Here we look at 8 point defects in crystals that contain aluminium. For each of them the table gives the distance to the site's neighbours, change in volume per atom and density of states near the Fermi level, calculated with PBEsol in the unnamed plane-wave code.

| crystal | crystal structure | defect | mean distance to neighbours (Å) | change in volume (%) | DOS within 0.4 eV of the Fermi level (states/eV per atom) |
|---|---|---|---|---|---|
| Al4NiIr2Ru | R-3m | 6.25% Fe | 2.57 | −0.13 | 0.4 |
| ScAl3 | Cu3Au type | 12.5% Ti | 2.84 | −1.19 | 0.3 |
| LiAlSi | P4/nmm | 12.5% Cd | 2.85 | 1.05 | 0.2 |
| Ti2AlC | P6_3/mmc | 25% Sn | 3.00 | 1.77 | 0.4 |
| ThAl2 | cubic Laves | Ge-doped, cell of 24 atoms | 2.86 | −0.32 | 0.8 |
| AlNi3 | Cu3Au type | Fe-doped, cell of 32 atoms | 2.50 | 0.45 | 0.9 |
| Sr2AlMoO6 | Fm-3m | Ta-doped, cell of 40 atoms | 1.97 | 0.69 | 0.3 |
| AlPt2 | Pnma | 12.5% Pd | 2.78 | −0.28 | 0.4 |

In this table the change in volume per atom and the density of states near the Fermi level show no clear relation to each other.